Table of energy above the bulk, band gap and mean nearest-neighbour distance for sheets that contain gallium

Listed below are 13 sheets that contain gallium with their energy above the bulk, band gap and mean nearest-neighbour distance, as obtained from PBE+D3(BJ) calculations in the unnamed plane-wave code.

```
crystal	form	energy above the bulk (J/m²)	band gap (eV)	mean nearest-neighbour distance (Å)
Ga6TeSe3S2	single layer	0.30	2.0	2.44
GaIn3Se4	single layer	0.30	1.6	2.59
GaIn2Se3	single layer	0.30	1.7	2.53
Ga3InSe4	3 layers	0.31	1.1	2.49
Ga4In2SeS5	2 layers	0.31	1.5	2.40
AlGaTe2	2 layers	0.31	1.3	2.58
GaInSeS	single layer	0.31	1.9	2.51
Ga3In3TeSe5	single layer	0.31	1.7	2.54
Ga3In3Te4Se2	2 layers	0.31	0.9	2.63
GaTlTeS	2 layers	0.33	0.0	2.60
Ga3TlGe4Te4	single layer	0.37	0.4	2.55
GaSb3Te2Se4	single layer	0.46	0.3	2.78
GaSbTeSe2	2 layers	0.49	0.0	2.76
```

A tendency is seen for the energy above the bulk to be lower where the band gap is larger. An exception to this tendency is GaInSeS: its band gap is larger than that of GaIn3Se4 (1.9 eV against 1.6 eV), yet its energy above the bulk is higher (0.31 J/m² against 0.30 J/m²). The 7 crystals that contain indium have a mean band gap of 1.5 eV, the remaining ones a mean of 0.7 eV.